# Crystals of the NiAs type: calculated volume per atom and density

For 6 crystals of the NiAs type, the volume per atom and density were calculated with RPBE in VASP 6.6.1. The results are given in the following table. The mean atomic mass is not a calculated result. It follows directly from the chemical formula.

| crystal | mean atomic mass (u) | volume per atom (Å³) | density (g/cm³) |
|---|---|---|---|
| AuSn | 158 | 24.64 | 10.64 |
| PdTe | 117 | 22.61 | 8.59 |
| BaO | 77 | 22.23 | 5.73 |
| PdSb | 114 | 21.60 | 8.77 |
| MnAs | 65 | 17.01 | 6.34 |
| TaN | 97 | 11.07 | 14.62 |

The data indicate that volume per atom and mean atomic mass tend to increase together. A larger volume per atom is mostly accompanied by a higher mean atomic mass. The tendency is not followed by BaO and PdSb. Here BaO has the larger volume per atom, 22.23 Å³ compared with 21.60 Å³, while its mean atomic mass of 77 u is lower than the value of 114 u for PdSb.